# Computed effective hole mass and minimum direct gap across crystals of four elements

This table collects 7 crystals of four elements. Their effective hole mass and minimum direct gap were calculated with SIESTA 5.4.2 at the LDA level. The geometries going into these calculations come from a prior relaxation with r2SCAN. The mean atomic mass column needs no calculation of its own, since the formula fixes it.

\begin{tabular}{lrrr}
\hline
crystal & hole mass (mₑ) & minimum direct gap (eV) & mean atomic mass (u) \\
\hline
Hf2TaIrO8 (Cmm2) & 1.6 & 0.734 & 71.51 \\
Hf2InPt2Sb (I-42d) & 0.5 & 0.886 & 163.95 \\
YScIn2N4 (R-3m) & 0.6 & 1.860 & 52.44 \\
TaNbH2O6 (R-3) & 0.8 & 2.572 & 37.19 \\
Al2Ga6AsP7 (P3m1) & 0.3 & 1.218 & 47.75 \\
Ti4NiPt3Ge4 (R3m) & 0.8 & 1.212 & 93.83 \\
Ge4SnTe2Se3 (I4mm) & 0.2 & 0.486 & 90.13 \\
\hline
\end{tabular}

As a rule of thumb for this set, the larger the minimum direct gap, the lower the mean atomic mass, with some exceptions. One exception is Hf2InPt2Sb. Its minimum direct gap is larger than that of Ge4SnTe2Se3 (0.886 eV against 0.486 eV), yet its mean atomic mass is higher (163.95 u against 90.13 u). Of all entries, Ge4SnTe2Se3 has the smallest minimum direct gap and TaNbH2O6 the largest, at 0.486 eV and 2.572 eV respectively.